All values in the table are calculated results: the maximum atomic spin moment and density of states near the Fermi level of 10 films that contain silicon, obtained with PBE in VASP.

```
crystal          crystal structure                     film  max. spin moment of an atom (μB)  DOS within 0.2 eV of the Fermi level (states/eV per atom)
NiMoSi(110)           half-Heusler                    5.9 Å                               0.8                                                      0.815
CrCoSi2(001)                  P2_1                   13.7 Å                               2.9                                                      0.654
Co3Ir2Si5(110)                   –  10 Å, Ir at the surface                               0.6                                                      0.460
MnIrSi(010)                   Pnma                    3.9 Å                               3.8                                                      0.837
ZrHf2TiSi4(010)                  –  11 Å, Ti at the surface                               0.5                                                      0.619
Co2Si(100)                    Pnma                    7.3 Å                               1.5                                                      1.132
Fe2Si(10-10)                 P-3m1                   13.6 Å                               2.6                                                      0.679
ZrTiCoSi2(100)               I-4m2                    7.6 Å                               0.5                                                      0.736
TaMnSi4(100)                  C2/m                    7.8 Å                               1.2                                                      0.636
LaMnSi2(001)                  Cmcm                    6.0 Å                               3.0                                                      0.517
```

We split the table into the 3 crystals that contain manganese and the others. The mean maximum atomic spin moment is 2.7 μB for the first group and 1.3 μB for the second. The maximum atomic spin moment and the density of states near the Fermi level do not seem to be connected in any clear way here.